Table of surface energy and density of states near the Fermi level for films with (010) faces

This step of the workflow collects the surface energy and density of states near the Fermi level of 7 films with (010) faces, each calculated with PBEsol using VASP 6.6.1.

| crystal | crystal structure | film | surface energy (J/m²) | DOS within 0.2 eV of the Fermi level (states/eV per atom) |
|---|---|---|---|---|
| BaSr(010) | Cmmm | 13.4 Å | 0.39 | 1.2 |
| CoB4(010) | Pnnm | 5.3 Å | 3.50 | 0.3 |
| Zr3CN2(010) | Immm | 4.6 Å | 1.77 | 0.5 |
| NbSb2(010) | C2/m | 7.2 Å | 1.45 | 0.6 |
| CoNiRu(010) | Imm2 | 3.5 Å | 3.09 | 2.4 |
| GaIn2AsN2(010) | Imm2 | 7.5 Å | 0.87 | 0.2 |
| PdPtSiGe(010) | Pmc2_1 | 6.1 Å | 1.76 | 0.5 |

Looking at the density of states near the Fermi level column, CoNiRu(010) comes out on top with 2.4 states/eV per atom and GaIn2AsN2(010) at the bottom with 0.2 states/eV per atom. There is no clear connection here between the surface energy and the density of states near the Fermi level.